We calculated density and mean nearest-neighbour distance for 10 crystals that contain tin. The method was PBE, and the program was VASP. No calculation was needed for the mean atomic mass. The formula gives it.

| crystal | mean atomic mass (u) | density (g/cm³) | mean nearest-neighbour distance (Å) |
|---|---|---|---|
| Ge2SnN4 (I-42d) | 45.7 | 5.9 | 1.897 |
| MnSnS3 (R3) | 54.0 | 4.2 | 2.422 |
| Si3Ge4Sn (Pm) | 61.7 | 4.3 | 2.457 |
| Ge6SnPb (Pm) | 95.2 | 5.7 | 2.559 |
| CoCuSn (P6_3/mmc) | 80.4 | 9.2 | 2.562 |
| TiFeSn (half-Heusler) | 74.1 | 6.7 | 2.613 |
| CdSnPbS3 (Pm) | 89.1 | 5.8 | 2.694 |
| HgSn2Se3 (P-3m1) | 112.5 | 7.1 | 2.865 |
| KAu4Sn2 (I4/mcm) | 152.1 | 10.3 | 2.890 |
| Ba2SnPbAs2I2 (Pmm2) | 125.5 | 4.1 | 3.040 |

As a tendency, a higher mean atomic mass goes with a larger mean nearest-neighbour distance. The tendency does not hold for Ge6SnPb and TiFeSn. Ge6SnPb has a higher mean atomic mass (95.2 u vs. 74.1 u). Its mean nearest-neighbour distance is nonetheless smaller (2.559 Å vs. 2.613 Å). The largest mean nearest-neighbour distance belongs to Ba2SnPbAs2I2. The smallest belongs to Ge2SnN4.